Computed mean nearest-neighbour distance, density of states near the Fermi level and formation energy across crystals that contain carbon

For 13 crystals that contain carbon, I calculated mean nearest-neighbour distance, density of states near the Fermi level and formation energy with PBEsol in GPAW, and the table collects them.

\begin{tabular}{lrrrr}
\hline
crystal & structure & mean nearest-neighbour distance (Å) & DOS within 0.2 eV of the Fermi level (states/eV per atom) & formation energy (eV/atom) \\
\hline
Ti4PC & I-4m2 & 2.1462 & 0.80 & -0.532 \\
HfMoC & P3m1 & 2.1694 & 0.69 & -0.463 \\
ZrVSiC & P4/mmm & 2.3389 & 0.59 & -0.175 \\
NbMoCN & R3m & 2.1276 & 0.39 & -0.554 \\
SrFeCO2 & P4/mmm & 2.0592 & 0.36 & -0.825 \\
Si5C3 & Cmm2 & 1.7972 & 0.35 & 0.438 \\
HfVMoC2 & R3m & 2.1160 & 0.31 & -0.486 \\
CaAl2C2 & P2/m & 2.0822 & 0.26 & 0.202 \\
GeSn6C & Pm & 2.4303 & 0.24 & 0.391 \\
Hf2TaC3 & I4/mmm & 2.2477 & 0.22 & -0.908 \\
W4MoC5 & Cm & 2.1852 & 0.16 & -0.244 \\
LiC6 & P6/mmm & 1.5612 & 0.16 & -0.047 \\
ZrTi2C3 & I4/mmm & 2.1394 & 0.14 & -0.843 \\
\hline
\end{tabular}

For LiC6 the mean nearest-neighbour distance is 1.5612 Å, the smallest in the set, whereas GeSn6C reaches 2.4303 Å, the largest. There's no obvious connection between formation energy and mean nearest-neighbour distance in these numbers.